**Mean nearest-neighbour distance and maximum zone-centre phonon frequency without LO shift for crystals of space group C2/m**

Listed: 11 crystals of space group C2/m, with their mean nearest-neighbour distance and maximum zone-centre phonon frequency without LO shift from optB88-vdW calculations in CP2K.

| crystal | mean nearest-neighbour distance (Å) | max. phonon at Γ, no LO shift (cm⁻¹) |
|---|---|---|
| AuBiCl4 | 2.74 | 227.56 |
| HfTeSe | 2.75 | 201.23 |
| PtSnS4 | 2.46 | 325.95 |
| HfSeS | 2.59 | 306.83 |
| Hf2SnS6 | 2.54 | 324.80 |
| InSe | 2.73 | 203.93 |
| AlSe | 2.48 | 454.62 |
| TiSn3Te4S4 | 2.69 | 303.27 |
| Al6CuRu2 | 2.61 | 417.72 |
| ZrPtS4 | 2.47 | 340.41 |
| GaSe | 2.51 | 289.11 |

- Crystals with a larger mean nearest-neighbour distance mostly have a lower maximum zone-centre phonon frequency without LO shift.
- Counterexample: Al6CuRu2 and GaSe. Mean nearest-neighbour distance: 2.61 Å and 2.51 Å. Maximum zone-centre phonon frequency without LO shift: 417.72 cm⁻¹ and 289.11 cm⁻¹. So Al6CuRu2 has the larger mean nearest-neighbour distance and yet the higher maximum zone-centre phonon frequency without LO shift.
- The tendency fails for AlSe and PtSnS4 too: with 2.48 Å against 2.46 Å, AlSe has the larger mean nearest-neighbour distance, but with 454.62 cm⁻¹ against 325.95 cm⁻¹, its maximum zone-centre phonon frequency without LO shift is higher than that of PtSnS4.
- Down the group, the maximum zone-centre phonon frequency without LO shift falls throughout: AlSe 454.62 cm⁻¹, GaSe 289.11 cm⁻¹, InSe 203.93 cm⁻¹.